This table collects calculated minimum direct gap, electron affinity and ionisation energy for 12 films that contain cadmium, obtained with PBE+D3(BJ) in VASP. All structures used here had first been relaxed with PBE.

| crystal | crystal structure | film | minimum direct gap (eV) | electron affinity (eV) | ionisation energy (eV) |
|---|---|---|---|---|---|
| CdS(10-10) | wurtzite | 10.9 Å | 1.5 | 4.5 | 6.0 |
| CdSe(110) | zinc blende | 11.0 Å | 1.2 | 4.5 | 5.7 |
| CdAs(001) | Pbca | 12.2 Å | 0.5 | 4.1 | 4.5 |
| Cd2SeS(11-20) | P3m1 | 6.4 Å | 1.8 | 4.1 | 5.9 |
| Cd2TeSe(11-20) | P3m1 | 9.1 Å | 1.5 | 4.1 | 5.6 |
| CdZnS2(11-20) | R3m | 8.0 Å | 2.0 | 4.1 | 6.0 |
| CdSnTe3(11-20) | R3m | 8.7 Å | 0.9 | 4.0 | 4.8 |
| MgCdSe2(11-20) | P3m1 | 8.6 Å | 2.1 | 4.0 | 6.1 |
| CdSb(001) | Pbca | 13.1 Å | 0.5 | 4.0 | 4.4 |
| MgCdS2(11-20) | P3m1 | 6.2 Å | 2.6 | 3.6 | 6.2 |
| CdTe(110) | zinc blende | 4.7 Å | 1.9 | 3.5 | 5.4 |
| Sr2ZnCdP2F2(100) | – | 8 Å, Cd at the surface | 0.5 | 3.0 | 3.5 |

Crystals with a larger minimum direct gap mostly have a higher ionisation energy as well. The tendency does not hold for CdTe(110) and CdS(10-10). Although the minimum direct gap of CdTe(110) is larger (1.9 eV against 1.5 eV), its ionisation energy is lower (5.4 eV against 6.0 eV). On average, the minimum direct gap is 2.0 eV for the 4 crystals that contain sulfur and 1.1 eV for the rest.